Summary of volume per atom and formation energy for crystals of space group Fmm2 that contain fluorine

Listed are 7 crystals of space group Fmm2 that contain fluorine with their volume per atom and formation energy, as calculated by PBE in VASP. The mean atomic mass follows directly from the formula of each crystal and is not a calculated result.

| crystal | volume per atom (Å³) | mean atomic mass (u) | formation energy (eV/atom) |
|---|---|---|---|
| KNaPdF4 | 16.72 | 34.9 | −2.02 |
| Ba2Ru2N3F3 | 19.56 | 57.6 | −1.38 |
| Cd3BrCl3F2 | 29.22 | 62.4 | −1.32 |
| Ba2Ir2N3F3 | 19.85 | 75.8 | −1.29 |
| Cd3Br3ClF2 | 30.73 | 72.3 | −1.27 |
| Ca2Ru2N3F3 | 18.02 | 38.1 | −1.27 |
| Ba2Rh2N3F3 | 19.14 | 57.9 | −1.24 |

At the ends of the range of the volume per atom stand Cd3Br3ClF2 (30.73 Å³) and KNaPdF4 (16.72 Å³). A higher mean atomic mass mostly goes with a larger volume per atom. An exception is seen for Ba2Ir2N3F3 and Cd3BrCl3F2: Ba2Ir2N3F3 has the higher mean atomic mass of the two (75.8 u against 62.4 u), yet its volume per atom is smaller (19.85 Å³ against 29.22 Å³). Averaged over the 4 crystals that contain nitrogen, the volume per atom is 19.14 Å³. For the remaining crystals the average is 25.56 Å³.

With PBE, volumes are usually found slightly larger than measured, so the densities are slightly too low.